The following table gathers calculated effective hole mass and band gap for 6 crystals that contain magnesium. The calculations were performed in VASP at the r2SCAN level. The crystal structures had previously been relaxed with PBE+D3(BJ). The mean atomic mass is not a result of the calculations but follows directly from the chemical formula.

| crystal | hole mass (mₑ) | mean atomic mass (u) | band gap (eV) |
|---|---|---|---|
| MgCdSnO3 (P4mm) | 0.67 | 50.6 | 1.04 |
| MgCd2Sn3O6 (P4mm) | 0.87 | 58.4 | 0.46 |
| MgAl2SiO6 (P-3m1) | 1.31 | 20.2 | 2.07 |
| MgO (rock salt) | 0.89 | 20.2 | 5.63 |
| MgCdCl4 (C2/m) | 1.48 | 46.4 | 4.60 |
| MgIn2Se4 (R-3m) | 1.64 | 81.4 | 0.87 |

At 1.64 mₑ, the effective hole mass of MgIn2Se4 is the largest in the table, whereas that of MgCdSnO3, at 0.67 mₑ, is the smallest. No evident connection between the effective hole mass and the band gap emerges from these values.